Table of bulk modulus, elastic constant C13, formation energy and elastic constant C33 for crystals of space group P3m1

The bulk modulus, elastic constant C13, formation energy and elastic constant C33 of 6 crystals of space group P3m1 are given in the table. All of them were obtained from calculations with r2SCAN in VASP.

<table>
<tr><th>crystal</th><th>bulk modulus (GPa)</th><th>C13 (GPa)</th><th>formation energy (eV/atom)</th><th>C33 (GPa)</th></tr>
<tr><td>LaYO3</td><td>132.7</td><td>89</td><td>-3.79</td><td>153.74</td></tr>
<tr><td>InBAsN</td><td>123.3</td><td>47</td><td>-0.17</td><td>329.05</td></tr>
<tr><td>Al3AsP2</td><td>86.0</td><td>43</td><td>-0.70</td><td>172.12</td></tr>
<tr><td>GaB2SbAs2</td><td>97.2</td><td>38</td><td>0.05</td><td>236.25</td></tr>
<tr><td>Si3Ge</td><td>91.2</td><td>31</td><td>0.02</td><td>216.83</td></tr>
<tr><td>In6SbAs5</td><td>54.5</td><td>30</td><td>-0.35</td><td>103.82</td></tr>
</table>

The formation energy ranges from -3.79 eV/atom for LaYO3 up to 0.05 eV/atom for GaB2SbAs2. On the whole, the formation energy goes up with the elastic constant C33: where the elastic constant C33 is higher, the formation energy is mostly higher too. An example that does not fit is LaYO3, whose elastic constant C33 of 153.74 GPa is higher than the 103.82 GPa of In6SbAs5, while its formation energy, at -3.79 eV/atom, is lower than the -0.35 eV/atom of In6SbAs5.